# Table of mean nearest-neighbour distance, electron affinity and minimum direct gap for films that contain bismuth

Listed here are mean nearest-neighbour distance, electron affinity and minimum direct gap for 10 films that contain bismuth. The values were obtained from calculations with r2SCAN in the unnamed code.

<table>
<tr><th>crystal</th><th>crystal structure</th><th>film</th><th>mean nearest-neighbour distance (Å)</th><th>electron affinity (eV)</th><th>minimum direct gap (eV)</th></tr>
<tr><td>Na3BiO4(100)</td><td>I-42m</td><td>10.5 Å</td><td>2.084</td><td>4.808</td><td>1.312</td></tr>
<tr><td>GaBiTeO6(11-20)</td><td>P312</td><td>7.8 Å</td><td>1.924</td><td>4.857</td><td>2.498</td></tr>
<tr><td>MgBi2O6(100)</td><td>P4_2/mnm</td><td>4.9 Å</td><td>2.028</td><td>6.978</td><td>1.186</td></tr>
<tr><td>AlGaBi2(11-20)</td><td>P3m1</td><td>4.5 Å</td><td>2.708</td><td>3.546</td><td>1.440</td></tr>
<tr><td>Li2NbBiO6(11-20)</td><td>R-3</td><td>10.4 Å</td><td>1.942</td><td>6.018</td><td>1.502</td></tr>
<tr><td>ZrCoBi(110)</td><td>half-Heusler</td><td>11.0 Å</td><td>2.573</td><td>3.797</td><td>0.308</td></tr>
<tr><td>BaSrBiCl(110)</td><td>P4/mmm</td><td>6.6 Å</td><td>3.252</td><td>2.356</td><td>1.055</td></tr>
<tr><td>Sr2ZnBiP(010)</td><td>P2_1/m</td><td>8.9 Å</td><td>2.591</td><td>2.976</td><td>1.142</td></tr>
<tr><td>NaBiS2(11-20)</td><td>R-3m</td><td>4.1 Å</td><td>2.572</td><td>2.427</td><td>2.867</td></tr>
<tr><td>KBiS2(11-20)</td><td>R-3m</td><td>10.2 Å</td><td>2.812</td><td>3.018</td><td>1.439</td></tr>
</table>

In general, the mean nearest-neighbour distance is smaller where the electron affinity is larger. An exception is seen for AlGaBi2(11-20) and NaBiS2(11-20): AlGaBi2(11-20) has the larger electron affinity of the two (3.546 eV against 2.427 eV), yet its mean nearest-neighbour distance is larger (2.708 Å against 2.572 Å). The mean nearest-neighbour distance ranges from 1.924 Å for GaBiTeO6(11-20) to 3.252 Å for BaSrBiCl(110).